## Results for crystals of space group Fm-3m: elastic constant C44, Debye temperature and volume per atom

Each row of the table is one of 8 crystals of space group Fm-3m, with its elastic constant C44, Debye temperature and volume per atom as obtained from LDA calculations in the unnamed plane-wave code.

```
crystal    C44 (GPa)  elastic Debye temperature (K)  volume per atom (Å³)
BaLaTi2O6        103                          602.6                11.889
Zn6SnO8           82                          472.1                10.240
CaSiF6            11                          467.8                14.549
BaLaZr2O6         31                          413.7                14.004
LiPd7             87                          330.1                13.810
LiPt7            122                          309.4                14.274
CoPt7            113                          295.5                14.308
LiAg7             62                          266.0                15.736
```

The volume per atom mostly runs against the Debye temperature, so that a higher Debye temperature tends to come with a smaller volume per atom. LiPd7 and CaSiF6 are one counterexample. The Debye temperature of CaSiF6 (467.8 K) is higher than that of LiPd7 (330.1 K), but the volume per atom of CaSiF6 (14.549 Å³) is larger than that of LiPd7 (13.810 Å³).

Compare Zn6SnO8 and CaSiF6: the Debye temperature is nearly equal (472.1 K and 467.8 K), yet the volume per atom differs clearly (10.240 Å³ and 14.549 Å³). Among the crystals, 3 contain oxygen. Their mean volume per atom is 12.044 Å³, compared with 14.535 Å³ for the remaining ones. The densities here are likely slightly too high, since LDA usually gives volumes slightly smaller than measured.